This table covers 7 films with (110) faces. For each, it gives the ionisation energy, electron affinity and band gap. We calculated them with PW91 in GPAW. These calculations start from structures relaxed beforehand with PBEsol.

| crystal | crystal structure | film | ionisation energy (eV) | electron affinity (eV) | band gap (eV) |
|---|---|---|---|---|---|
| HfTiO4(110) | I4_1md | 4.7 Å | 7.89 | 4.1 | 3.8 |
| BN(110) | zinc blende | 6.4 Å | 6.59 | 4.3 | 2.3 |
| CdS(110) | zinc blende | 10.4 Å | 5.99 | 4.4 | 1.6 |
| BeTe(110) | – | 12 Å, Te at the surface | 5.28 | 3.6 | 1.7 |
| In2AsP(110) | – | 8 Å, As at the surface | 4.94 | 3.8 | 1.1 |
| Pb2SeS(110) | P4/mmm | 12.0 Å | 4.39 | 3.5 | 0.9 |
| ScAlGaN3(110) | I4mm | 6.5 Å | 4.25 | 2.8 | 1.5 |

Crystals with a higher ionisation energy mostly have a larger band gap as well. An exception is CdS(110). Its ionisation energy of 5.99 eV is higher than the 5.28 eV of BeTe(110). Its band gap of 1.6 eV is smaller than the 1.7 eV of BeTe(110). Of all crystals here, HfTiO4(110) has the largest band gap, with 3.8 eV. At the other end is Pb2SeS(110), with 0.9 eV.